We look at 11 crystals of space group P-6m2 that contain sulfur. Their density and lattice parameter a were calculated with rev-vdW-DF2. The code was VASP 6.6.1. Mean atomic mass comes from the formula alone. No calculation is needed.

| crystal | density (g/cm³) | a (Å) | mean atomic mass (u) |
|---|---|---|---|
| TaMo3S8 | 5.51 | 3.21 | 60 |
| HfWMo2S8 | 5.98 | 3.25 | 68 |
| MoSnS4 | 4.75 | 3.39 | 57 |
| MoTeS | 6.65 | 3.34 | 85 |
| VMo3S8 | 4.67 | 3.17 | 50 |
| Mo2Te2SeS | 7.01 | 3.38 | 93 |
| MgPbS2 | 4.13 | 4.08 | 74 |
| SnTeS | 5.90 | 3.66 | 93 |
| WSnSe2S2 | 6.78 | 3.46 | 87 |
| TaSnTe2S2 | 7.00 | 3.65 | 103 |
| NbMo3S8 | 4.86 | 3.21 | 53 |

As a rule, a higher mean atomic mass comes with a larger lattice parameter a. The rule is not strict. Mo2Te2SeS and MgPbS2 are one exception. The mean atomic mass of Mo2Te2SeS is higher (93 u against 74 u). But its lattice parameter a is smaller (3.38 Å against 4.08 Å). For the 7 crystals that contain molybdenum, the mean lattice parameter a comes to 3.28 Å. For all other crystals, it comes to 3.71 Å.

Keep in mind that some of these crystals exist only on paper. The calculations do not show which ones can be made.